# Point defects in crystals that contain germanium: maximum gap near the Fermi level and distance to the site's neighbours

This brief covers 7 point defects in crystals that contain germanium. The maximum gap near the Fermi level and distance to the site's neighbours in the table come from my r2SCAN+rVV10 calculations in the unnamed plane-wave code.

| crystal | crystal structure | defect | max. gap near the Fermi level (eV) | mean distance to neighbours (Å) |
|---|---|---|---|---|
| Ge2As2Te5 | P-3m1 | 25% Sn | 0.2 | 3.09 |
| Al6Ge5 | R-3c | Si-doped, cell of 66 atoms | 0.7 | 2.57 |
| GeBi4Te7 | P-3m1 | Cl-doped, cell of 36 atoms | 0.7 | 3.00 |
| GeS | Pnma | Sb-doped, cell of 32 atoms | 0.8 | 2.61 |
| Ge3N4 | P6_3/m | 4.17% Ni | 1.0 | 1.86 |
| PdGeS3 | C2/m | 25% Pt | 1.3 | 2.33 |
| La2MgGeO6 | R-3 | Sb-doped, cell of 70 atoms | 3.9 | 2.07 |

Of all entries, Sb-doped La2MgGeO6 shows the largest maximum gap near the Fermi level, 3.9 eV. At the other end is Ge2As2Te5 with 25% Sn, with 0.2 eV. Crystals with a larger distance to the site's neighbours mostly have a smaller maximum gap near the Fermi level, though not in every case. Sb-doped GeS and Si-doped Al6Ge5 do not fit the tendency. With 2.61 Å against 2.57 Å, Sb-doped GeS has the larger distance to the site's neighbours, while its maximum gap near the Fermi level of 0.8 eV is larger than the 0.7 eV of Si-doped Al6Ge5.